Crystals of space group Imm2: Poisson's ratio, shear modulus and density

Calculated quantities: Poisson's ratio, shear modulus and density. Set: 10 crystals of space group Imm2. Method: SevenNet-0. Program: SevenNet. The mean atomic mass follows from the chemical formula and is therefore not an output of the calculations.

| crystal | Poisson's ratio | mean atomic mass (u) | shear modulus (GPa) | density (g/cm³) |
|---|---|---|---|---|
| Mg2Cu3O5 | 0.39 | 32 | 18.4 | 4.80 |
| Nb2VSnO8 | 0.32 | 40 | 59.2 | 5.47 |
| Ti2Mo2CN | 0.30 | 52 | 97.3 | 6.85 |
| TaNb3N4 | 0.36 | 64 | 93.8 | 9.77 |
| Al2B3Sb5 | 0.34 | 70 | 27.8 | 5.21 |
| Co3Pd | 0.34 | 71 | 55.5 | 9.62 |
| ZnCd2TeS2 | 0.37 | 80 | 13.6 | 4.91 |
| W2MoN3 | 0.37 | 84 | 97.4 | 13.47 |
| Cd2HgSe3 | 0.38 | 110 | 11.7 | 6.05 |
| CuAuSn2 | 0.43 | 124 | 10.6 | 9.58 |

Of all entries, W2MoN3 has the highest shear modulus, 97.4 GPa, and CuAuSn2 the lowest, 10.6 GPa. Crystals with a higher Poisson's ratio mostly have a lower shear modulus.

Compare W2MoN3 (Poisson's ratio 0.37, shear modulus 97.4 GPa) with Nb2VSnO8 (Poisson's ratio 0.32, shear modulus 59.2 GPa). Here the crystal with the higher Poisson's ratio has the higher shear modulus. The 3 crystals that contain nitrogen have a mean shear modulus of 96.2 GPa. The others have a mean of 28.1 GPa.